**Bulk modulus and density calculated for crystals that contain lithium**

This memo collects calculated bulk modulus and density for 12 crystals that contain lithium. The calculations were run with PBE in VASP.

\begin{tabular}{lrrr}
\hline
crystal & structure & bulk modulus (GPa) & density (g/cm³) \\
\hline
NaLiH4Cl2O2 & Cmcm & 21.61 & 1.744 \\
Li2ZnAl & Heusler & 38.93 & 2.938 \\
LiAgCl2 & P3m1 & 24.14 & 3.175 \\
LiBeSb & P6\_3/mmc & 38.29 & 3.885 \\
BaLiGaF6 & P312 & 49.57 & 3.967 \\
LiZnAs & half-Heusler & 54.26 & 4.591 \\
CaLi2Ag3 & P-3m1 & 37.65 & 5.178 \\
BaLiBi & P-62m & 26.18 & 5.688 \\
LiZn5 & P-62m & 62.28 & 6.327 \\
LiBiO3 & R-3c & 105.67 & 7.051 \\
Li2HfWO6 & R3 & 119.88 & 7.186 \\
LiTaO3 & R3c & 122.74 & 7.226 \\
\hline
\end{tabular}

The density and the bulk modulus mostly move in the same direction. A crystal with a higher density usually also has a higher bulk modulus. Compare BaLiBi and Li2ZnAl: the density is higher for BaLiBi (5.688 g/cm³ as opposed to 2.938 g/cm³), yet the bulk modulus of BaLiBi is lower, at 26.18 GPa against 38.93 GPa. In the comparison of CaLi2Ag3 with BaLiGaF6, the tendency is broken as well. The density is 5.178 g/cm³ for CaLi2Ag3 and 3.967 g/cm³ for BaLiGaF6, so CaLi2Ag3 has the higher density. The bulk modulus of CaLi2Ag3 is still lower, with 37.65 GPa against 49.57 GPa. The highest density in the table belongs to LiTaO3 (7.226 g/cm³), and the lowest belongs to NaLiH4Cl2O2 (1.744 g/cm³).